# Films with (001) faces compared by electron affinity, ionisation energy and band gap

The table below lists the electron affinity, ionisation energy and band gap of 9 films with (001) faces, all calculated with LAK in VASP. Structural relaxation was done beforehand, with PBEsol.

| crystal | crystal structure | film | electron affinity (eV) | ionisation energy (eV) | band gap (eV) |
|---|---|---|---|---|---|
| BiAsO4(001) | I4_1/a | 8.7 Å | 4.2 | 7.62 | 3.38 |
| YInN2(001) | I4_1/amd | 7.0 Å | 3.7 | 3.88 | 0.23 |
| AlGaCu2O4(001) | Pnnm | 4.4 Å | 3.6 | 4.68 | 1.08 |
| PbS(001) | rock salt | 5.9 Å | 2.4 | 4.53 | 2.10 |
| HfO2(001) | rutile | 4.8 Å | 2.3 | 5.12 | 2.83 |
| ScAlN2(001) | I4_1/amd | 8.4 Å | 2.0 | 3.99 | 2.03 |
| ZrO2(001) | P4_2/mnm | 4.9 Å | 1.9 | 4.98 | 3.06 |
| NaMgAs(001) | P4/nmm | 14.2 Å | 1.5 | 3.19 | 1.70 |
| SrCO3(001) | Pnma | 4.2 Å | 0.9 | 5.31 | 4.38 |

Looking at band gap alone, SrCO3(001) leads with 4.38 eV, and YInN2(001) trails with 0.23 eV. By and large, the larger the band gap, the higher the ionisation energy. The tendency has exceptions, among them ScAlN2(001) and AlGaCu2O4(001). Although the band gap of ScAlN2(001) is larger, at 2.03 eV against 1.08 eV, its ionisation energy is lower: 3.99 eV against 4.68 eV. Split the table in two. The 5 crystals that contain oxygen average 2.95 eV in band gap, the remainder 1.51 eV.